The 16 crystals of two elements below are listed with their density and mean nearest-neighbour distance, computed by PBE+D3(BJ) in VASP 6.6.1. The mean atomic mass is fixed by the formula and does not depend on the calculations.

```
crystal     structure  density (g/cm³)  mean nearest-neighbour distance (Å)  mean atomic mass (u)
AuSe        rock salt            11.51                                 2.71                   138
LuTe        NiAs type             9.45                                 3.00                   151
PdTe2       CdI2 type             8.40                                 2.71                   121
Al3Au           Fm-3m             7.00                                 2.78                    69
As8Se9           R-3m             5.78                                 2.65                    77
P2Te3            Pnma             5.74                                 2.56                    89
Sc2Te3           R-3m             5.52                                 2.86                    95
LiZn2          P6/mmm             5.38                                 2.54                    46
SbI3            P-31m             5.15                                 3.03                   126
ZrO2        CdI2 type             4.84                                 2.12                    41
PdS2         P6_3/mmc             4.68                                 2.22                    57
As2S3            R-3m             4.13                                 2.52                    49
Nb3Cl8          P-3m1             3.93                                 2.47                    51
Mg2Sn    antifluorite             3.66                                 2.91                    56
CaBr2          rutile             3.35                                 2.88                    67
H2O            Cmc2_1             1.04                                 1.01                     6
```

A higher mean atomic mass mostly goes with a higher density in these crystals. An exception is SbI3: its mean atomic mass is higher than that of Al3Au (126 u against 69 u), yet its density is lower (5.15 g/cm³ against 7.00 g/cm³).

The crystal SbI3 has the heavier atoms, yet it is the less dense of the two. This follows from the larger volume per atom of SbI3: 40.517 Å³, against 16.483 Å³ for Al3Au. The 4 crystals that contain tellurium have a mean density of 7.28 g/cm³, the remaining ones 5.04 g/cm³.